### Table of density of states near the Fermi level, net spin moment per atom and degree of spin polarisation near the Fermi level for crystals that contain antimony

All values in the following table come from r2SCAN+rVV10 calculations in VASP and give the density of states near the Fermi level, net spin moment per atom and degree of spin polarisation near the Fermi level of 9 crystals that contain antimony. The crystal structures used here had been relaxed beforehand with PBEsol.

| crystal | structure | DOS within 0.2 eV of the Fermi level (states/eV per atom) | net moment per atom (μB) | degree of spin polarisation (%) |
|---|---|---|---|---|
| Sr2VSbO6 | P4/mmm | 0.23 | 0.2 | 82 |
| PrSbTe | P4/nmm | 0.24 | 0.7 | 22 |
| CoNiSb2O6 | P4mm | 0.28 | 0.1 | 16 |
| MnPd2Sb | Heusler | 0.33 | 1.1 | 7 |
| CrSb | NiAs type | 0.40 | 1.5 | 51 |
| La2CoCuSb4 | P-4m2 | 0.44 | 0.2 | 21 |
| MnNi2Sb | Heusler | 0.48 | 1.1 | 15 |
| Fe4SbAs | P4mm | 0.71 | 1.7 | 43 |
| EuAgSb | P6_3/mmc | 1.19 | 2.3 | 99 |

Looking at the net spin moment per atom, the values span from 0.1 μB for CoNiSb2O6 to 2.3 μB for EuAgSb. Crystals with a higher density of states near the Fermi level mostly have a larger net spin moment per atom as well, although the trend is not strict. One exception to this is La2CoCuSb4, which has a higher density of states near the Fermi level than MnPd2Sb (0.44 states/eV per atom against 0.33 states/eV per atom), yet its net spin moment per atom of 0.2 μB is smaller than the 1.1 μB of MnPd2Sb. It should be kept in mind that some of these crystals exist only on paper, and calculations like these cannot show whether they can be made.